# Crystals of space group Pmn2_1: band gap, volume per atom and formation energy

Using LDA as implemented in CP2K 2026.2, the band gap, volume per atom and formation energy were computed for 15 crystals of space group Pmn2_1. The table summarizes these values.

```
crystal,band gap (eV),volume per atom (Å³),formation energy (eV/atom)
AlBN2,4.21,7.79,-1.422
TiGeO4,1.60,9.59,-2.691
GaAlP2,1.45,19.86,-0.531
Al2AsP,1.33,21.12,-0.565
Al3AsP2,1.20,20.74,-0.587
InAlN2,1.19,12.49,-0.924
Ga2AsP,1.02,20.91,-0.374
GaInSeS,0.80,22.03,-0.561
HgSiB2C,0.00,13.08,0.456
TiNiSi2,0.00,12.33,-0.589
Ge7C,0.00,18.92,0.346
Zr2SiPb,0.00,20.06,-0.539
Ni4SiGe3,0.00,12.37,-0.359
GaCuS2,0.00,15.28,-0.378
In2AsP,0.00,26.24,-0.209
```

The band gap decreases steadily along the series Al2AsP 1.33 eV, Ga2AsP 1.02 eV, In2AsP 0.00 eV, in which one element is replaced by the next one down its group. The band gap and the formation energy tend to move in opposite directions: most crystals with a larger band gap have a lower formation energy. Not every pair follows this rule. With 1.45 eV against 0.00 eV, GaAlP2 has a larger band gap than TiNiSi2, but its formation energy is higher: -0.531 eV/atom compared with -0.589 eV/atom. Ga2AsP also departs from the tendency. Its band gap of 1.02 eV is larger than the 0.00 eV of Zr2SiPb, yet its formation energy, -0.374 eV/atom, is higher than that of Zr2SiPb, which is -0.539 eV/atom. The 5 crystals that contain aluminium have a mean band gap of 1.88 eV, compared with 0.34 eV for the others.